## Maximum gap near the Fermi level and maximum atomic spin moment of point defects in crystals that contain lithium

This entry records maximum gap near the Fermi level and maximum atomic spin moment for 11 point defects in crystals that contain lithium. None of the values are measured: each comes from a WC calculation in GPAW. The crystal structures had been relaxed beforehand with PBEsol.

```
crystal    crystal structure                                                                defect  max. gap near the Fermi level (eV)  max. spin moment of an atom (μB)
LiVF3                    R3c                                                                25% Ti                               0.640                             2.603
LiAuO2                  C2/c                                                                25% Co                               0.236                             1.556
Li2VAlO4                Pmmn                                    Li-on-V antisite, cell of 32 atoms                               1.796                             1.335
LiTaO3                  Cmcm                                            Mo-doped, cell of 30 atoms                               2.236                             0.772
Li2ZrTeO6                 R3                                          Zr vacancy, cell of 39 atoms                               2.262                             0.382
KLiTa2O6                  C2                            Ta vacancy (site 2 of 2), cell of 29 atoms                               2.833                             0.348
Li2H2SeO5               P2_1                                                                  5% N                               2.512                             0.300
Li5AgCl6               P-3m1                                            Se-doped, cell of 48 atoms                               2.611                             0.294
LiAlO2                  R-3m  P-doped, −0.75% biaxial strain in the (0001) plane, cell of 28 atoms                               4.197                             0.261
Li3BS3                  Pnma                            Li vacancy (site 2 of 2), cell of 27 atoms                               2.757                             0.149
LiH2N                    I-4                                           N vacancy, cell of 31 atoms                               2.697                             0.044
```

Maximum gap near the Fermi level and maximum atomic spin moment broadly run against each other here: a larger maximum gap near the Fermi level usually comes with a smaller maximum atomic spin moment. Compare the Ta vacancy in KLiTa2O6 and Se-doped Li5AgCl6. Although the Ta vacancy in KLiTa2O6 has the larger maximum gap near the Fermi level (2.833 eV, with 2.611 eV for Se-doped Li5AgCl6), its maximum atomic spin moment is larger, at 0.348 μB against 0.294 μB.